Comparing films with (010) faces by electron affinity, surface energy and band gap

For 12 films with (010) faces, the table gives the electron affinity, surface energy and band gap as calculated with PBE. The calculations were run in Quantum ESPRESSO 7.5.

\begin{tabular}{lrrrrr}
\hline
crystal & crystal structure & film & electron affinity (eV) & surface energy (J/m²) & band gap (eV) \\
\hline
BaPSe3(010) & P2\_1/c & 8.1 Å & 4.2 & 0.4 & 0.1 \\
Ga3AsP2(010) & Imm2 & 5.9 Å & 4.8 & 0.8 & 0.3 \\
LiSbSe2(010) & P2\_1/m & 8.6 Å & 4.5 & 0.1 & 0.5 \\
Si4GeC3(010) & Cm & 6.4 Å & 4.2 & 0.9 & 0.7 \\
Al3AsP2(010) & Imm2 & 17.8 Å & 4.5 & 0.9 & 1.0 \\
ZnCdO2(010) & Cm & 3.4 Å & 4.2 & 0.6 & 1.4 \\
AlAgTeSe(010) & Cc & 13.2 Å & 4.0 & 0.3 & 1.5 \\
Cd4Te3Se(010) & Cm & 6.9 Å & 3.9 & 0.2 & 1.7 \\
AlGa2As2P(010) & Imm2 & 4.0 Å & 3.5 & 0.5 & 1.8 \\
SiGeN2O(010) & Cc & 5.7 Å & 4.4 & 1.7 & 2.0 \\
Na2ZnGeO4(010) & C2/m & 6.1 Å & 2.9 & 0.5 & 2.4 \\
YNbO4(010) & Imm2 & 9.9 Å & 3.2 & 0.7 & 3.4 \\
\hline
\end{tabular}

As a general tendency, the band gap and the electron affinity move in opposite directions: crystals whose band gap is larger usually have a smaller electron affinity. BaPSe3(010) and Al3AsP2(010) are one counterexample. The band gap of Al3AsP2(010) (1.0 eV) is larger than that of BaPSe3(010) (0.1 eV), but the electron affinity of Al3AsP2(010) (4.5 eV) is larger than that of BaPSe3(010) (4.2 eV). At 4.8 eV, the electron affinity of Ga3AsP2(010) is the largest in this set, while Na2ZnGeO4(010) has the smallest electron affinity, 2.9 eV.